Computed minimum direct gaps of crystals that contain oxygen

Using SIESTA at the AM05 level, we obtain the minimum direct gaps of 11 crystals that contain oxygen, listed in the table. The structures come from a prior relaxation with HSE06. We compute the mean atomic mass from the formula rather than from the simulations.

| crystal | minimum direct gap (eV) | mean atomic mass (u) |
|---|---|---|
| Li2CO3 (P6_3/mcm) | 4.192 | 12.3 |
| Na2CO3 (P6_3/mcm) | 4.727 | 17.7 |
| K2CO3 (P6_3/mcm) | 4.258 | 23.0 |
| CaMoO4 (I4_1/a) | 3.471 | 33.3 |
| YVO4 (I4_1/a) | 2.905 | 34.0 |
| K2MoO4 (spinel) | 4.669 | 34.0 |
| CuScO2 (R-3m) | 2.317 | 35.1 |
| GaCuO2 (R-3m) | 1.625 | 41.3 |
| SnO2 (Pa-3) | 0.854 | 50.2 |
| Sr3SiO (Pnma) | 0.265 | 61.4 |
| Au2MoO4 (spinel) | 0.576 | 79.1 |

The largest value of the minimum direct gap belongs to Na2CO3 (4.727 eV) and the smallest to Sr3SiO (0.265 eV). Crystals with a higher mean atomic mass mostly have a smaller minimum direct gap. K2MoO4 departs from this tendency. Its mean atomic mass is higher than that of Li2CO3 (34.0 u against 12.3 u), but its minimum direct gap is larger (4.669 eV against 4.192 eV). The series Li2CO3 4.192 eV, Na2CO3 4.727 eV, K2CO3 4.258 eV replaces one element by its heavier group neighbours, and the minimum direct gap goes up and down along the way. Grouping the 3 crystals that contain carbon gives a mean minimum direct gap of 4.392 eV. Outside this group the mean is 2.085 eV.